The following table gathers the minimum optical phonon frequency and density of 8 crystals of space group Amm2. All values come from calculations with PET-OMAD-S, carried out in UPET.

```json
[
  {"crystal": "SrHfPt2", "min. optical phonon at Γ (cm⁻¹)": 62.8, "density (g/cm³)": 12.69},
  {"crystal": "Ta3Nb2N5", "min. optical phonon at Γ (cm⁻¹)": 87.1, "density (g/cm³)": 12.45},
  {"crystal": "Sr2Mg5Pt5", "min. optical phonon at Γ (cm⁻¹)": 33.1, "density (g/cm³)": 8.84},
  {"crystal": "ZrTiCu2", "min. optical phonon at Γ (cm⁻¹)": 116.7, "density (g/cm³)": 7.17},
  {"crystal": "Sr3Ca3Au2Hg2", "min. optical phonon at Γ (cm⁻¹)": 41.6, "density (g/cm³)": 6.45},
  {"crystal": "SiC", "min. optical phonon at Γ (cm⁻¹)": 186.0, "density (g/cm³)": 3.06},
  {"crystal": "Si5C3", "min. optical phonon at Γ (cm⁻¹)": 135.4, "density (g/cm³)": 2.97},
  {"crystal": "LiNbS3", "min. optical phonon at Γ (cm⁻¹)": -129.4, "density (g/cm³)": 2.87}
]
```

For these crystals, knowing the minimum optical phonon frequency tells us little about the density, since the two are not clearly related here. In the table, SrHfPt2 has the highest density and LiNbS3 the lowest, with values of 12.69 g/cm³ and 2.87 g/cm³ respectively. Among the crystals, 3 contain strontium. Their density averages 9.33 g/cm³, and that of the others averages 5.70 g/cm³.

The phonon table uses negative numbers to mark imaginary frequencies. Wherever such a value appears, the structure is not stable in this form.